The net spin moment per atom and density of states near the Fermi level shown below were not measured but calculated, with WC in FLEUR, for 15 films with (001) faces. For these calculations we started from crystal structures that had been relaxed with PBEsol.

```
crystal         crystal structure                     film  net moment per atom (μB)  DOS within 0.2 eV of the Fermi level (states/eV per atom)
Al3Fe2(001)                I4/mmm                   21.4 Å                     0.000                                                      0.858
TiAu2(001)                 I4/mmm                   12.7 Å                     0.136                                                      1.030
Ni2Au5Pd3(001)                  –  12 Å, Ni at the surface                     0.149                                                      1.120
MgNiO2(001)                     –   8 Å, Ni at the surface                     0.432                                                      0.268
Ni(001)                       fcc                    6.9 Å                     0.667                                                      1.775
GdZr2P3(001)                    –   8 Å, Zr at the surface                     1.155                                                      0.429
GdY2P3(001)                     –    8 Å, Y at the surface                     1.167                                                      0.086
AlFe4Si2(001)                   –  10 Å, Si at the surface                     1.208                                                      0.581
Co3Ni2(001)                  C2/m                   11.6 Å                     1.273                                                      1.182
Fe(001)                       fcc                    7.3 Å                     1.525                                                      1.369
MnFe2Ni3(001)                P2/m                    6.1 Å                     1.697                                                      1.190
Co(001)                       fcc                    5.2 Å                     1.775                                                      1.487
HoBi(001)               rock salt                    6.3 Å                     1.878                                                      8.977
MnO(001)                rock salt                   17.4 Å                     2.283                                                      0.483
GdP(001)                rock salt                   14.1 Å                     3.497                                                      0.097
```

Of all the crystals listed, GdP(001) has the largest net spin moment per atom (3.497 μB) and Al3Fe2(001) the smallest (0.000 μB). Sorting the table by net spin moment per atom leaves the values of density of states near the Fermi level in no recognisable order, so the two appear unrelated in this set. Averaged over the 3 crystals that contain gadolinium, the net spin moment per atom is 1.940 μB. For all the other crystals, the average is 1.085 μB.